What you see in the table are the formation energy, maximum atomic spin moment and volume per atom of 8 crystals of space group C2/c, calculated with PBE using VASP 6.6.1. Keep in mind that the mean atomic mass comes from the formula, not from the calculations.

| crystal | formation energy (eV/atom) | max. spin moment of an atom (μB) | mean atomic mass (u) | volume per atom (Å³) |
|---|---|---|---|---|
| Mn2Ga7Pb3 | 0.069 | 2.7 | 101.63 | 20.5 |
| La2ZnNi2B2 | −0.196 | 0.0 | 68.89 | 16.1 |
| Ca4Co4Si3 | −0.333 | 0.0 | 43.66 | 17.9 |
| HfCr2P12 | −0.377 | 1.1 | 43.61 | 16.0 |
| Ni2MoP12 | −0.246 | 0.0 | 39.00 | 14.9 |
| NbMn2P12 | −0.406 | 0.2 | 38.30 | 15.0 |
| Fe4B3 | −0.323 | 1.9 | 36.54 | 8.5 |
| VFeP8 | −0.305 | 0.8 | 35.46 | 15.4 |

Knowing the maximum atomic spin moment of a crystal here doesn't let you guess its formation energy. There is no clear pattern between them.